# Sheets that contain tellurium: calculated energy above the bulk, minimum direct gap and electron affinity

For each of 9 sheets that contain tellurium, the energy above the bulk, minimum direct gap and electron affinity were calculated using r2SCAN+rVV10 as implemented in VASP, and the results are collected in the following table.

| crystal | form | energy above the bulk (J/m²) | minimum direct gap (eV) | electron affinity (eV) |
|---|---|---|---|---|
| CdMoTeO6 | 2 layers | 0.6 | 3.5 | 4.839 |
| Sn2TeSe | 2 layers | 0.5 | 1.0 | 3.502 |
| WTe2 | 2 layers | 0.4 | 1.1 | 3.734 |
| PbSb2Te4 | single layer | 0.3 | 1.2 | 4.239 |
| BiSb5Te6Se3 | 2 layers | 0.3 | 0.6 | 4.446 |
| Bi2Te3 | 3 layers | 0.3 | 0.8 | 4.441 |
| GeSnBi4Te8 | single layer | 0.3 | 1.1 | 4.219 |
| SiTe2 | single layer | 0.3 | 1.7 | 3.675 |
| InTe | 3 layers | 0.2 | 1.2 | 4.101 |

Across the table, the minimum direct gap is largest for CdMoTeO6 (3.5 eV) and smallest for BiSb5Te6Se3 (0.6 eV). The data do not reveal any clear connection between the energy above the bulk and the minimum direct gap. The mean minimum direct gap is 0.8 eV for the 3 crystals that contain bismuth and 1.6 eV for those that do not.